**Results for films that contain barium: density of states near the Fermi level, surface energy and work function**

r2SCAN calculations in GPAW give the density of states near the Fermi level, surface energy and work function shown below for 9 films that contain barium.

| crystal | crystal structure | film | DOS within 0.2 eV of the Fermi level (states/eV per atom) | surface energy (J/m²) | work function (eV) |
|---|---|---|---|---|---|
| BaAgF6(11-20) | R-3m | 11.3 Å | 0.43 | 0.2 | 7.761 |
| Ba2IrO4(001) | I4/mmm | 19.8 Å | 0.52 | 0.5 | 2.119 |
| BaMg2(10-10) | P6_3/mmc | 17.0 Å | 0.85 | 0.5 | 2.340 |
| BaAu2Sn2(100) | P4/nmm | 9.5 Å | 0.52 | 0.7 | 3.750 |
| BaCu2As2(101) | I4/mmm | 11.8 Å | 0.46 | 0.7 | 4.479 |
| BaRh2As2(101) | I4/mmm | 11.5 Å | 0.48 | 0.8 | 4.041 |
| BaAlSi(11-20) | P-6m2 | 10.7 Å | 0.54 | 0.9 | 3.151 |
| BaPtGe(001) | P2_13 | 6.7 Å | 0.52 | 0.9 | 2.903 |
| BaIr2B2(101) | I4/mmm | 11.1 Å | 0.44 | 1.5 | 4.252 |

Broadly, a crystal with a higher density of states near the Fermi level has a smaller work function. An exception: BaAlSi(11-20) has the higher density of states near the Fermi level (0.54 states/eV per atom against 0.52 states/eV per atom for Ba2IrO4(001)) but a larger work function (3.151 eV against 2.119 eV).